**Calculated distance to the site's neighbours and density of states near the Fermi level of niobium-doped crystals**

Using PBEsol as implemented in the unnamed code, the distance to the site's neighbours and density of states near the Fermi level were calculated for 20 niobium-doped crystals. The results are shown below.

```
crystal     crystal structure                                                                defect  mean distance to neighbours (Å)  DOS within 0.4 eV of the Fermi level (states/eV per atom)
TaAgS3                   Cmcm                                            Nb-doped, cell of 30 atoms                           2.5473                                                       0.08
HfPt3                P6_3/mmc                                            Nb-doped, cell of 32 atoms                           2.8010                                                       0.27
TaMoN                  P4/nmm                                            Nb-doped, cell of 24 atoms                           2.2102                                                       0.29
Hf4TiN5                I4/mmm                                            Nb-doped, cell of 50 atoms                           2.2431                                                       0.34
TiRu                CsCl type                                            Nb-doped, cell of 32 atoms                           2.6561                                                       0.35
ZrHf3Mo2N6                 R3                                            Nb-doped, cell of 48 atoms                           2.2599                                                       0.39
VMoB4                    Pmmm                                            Nb-doped, cell of 24 atoms                           2.3783                                                       0.45
TiVGe4                   F222                                            Nb-doped, cell of 36 atoms                           2.7684                                                       0.45
TiAl2                    Cmmm                                            Nb-doped, cell of 36 atoms                           2.8258                                                       0.47
Au                        fcc                                            Nb-doped, cell of 27 atoms                           2.8625                                                       0.49
Hf2AgSb3                P-4m2                                            Nb-doped, cell of 24 atoms                           2.9223                                                       0.50
TiB                      Pnma                                            Nb-doped, cell of 32 atoms                           2.3868                                                       0.51
ZrVN2                   P-3m1  Nb-doped, −4.5% biaxial strain in the (0001) plane, cell of 36 atoms                           2.2495                                                       0.52
Zr5Si3               P6_3/mcm                                            Nb-doped, cell of 32 atoms                           2.7499                                                       0.52
TiAl3              Cu3Au type                                            Nb-doped, cell of 32 atoms                           2.8087                                                       0.56
ZrTi2Ga4               I4/mmm                                            Nb-doped, cell of 28 atoms                           2.7319                                                       0.64
TaMo                     Cmmm                                            Nb-doped, cell of 32 atoms                           2.7658                                                       0.70
Sc2C                CdI2 type                                            Nb-doped, cell of 27 atoms                           2.1007                                                       0.84
RuMo                  WC type                                            Nb-doped, cell of 36 atoms                           2.7532                                                       0.96
TiCo3              Cu3Au type                                            Nb-doped, cell of 32 atoms                           2.5204                                                       1.33
```

The distance to the site's neighbours ranges from 2.1007 Å for Nb-doped Sc2C up to 2.9223 Å for Nb-doped Hf2AgSb3. Knowing the distance to the site's neighbours of a crystal here tells us little about its density of states near the Fermi level. A mean distance to the site's neighbours of 2.2407 Å is found for the 4 crystals that contain nitrogen, and one of 2.6612 Å for the rest.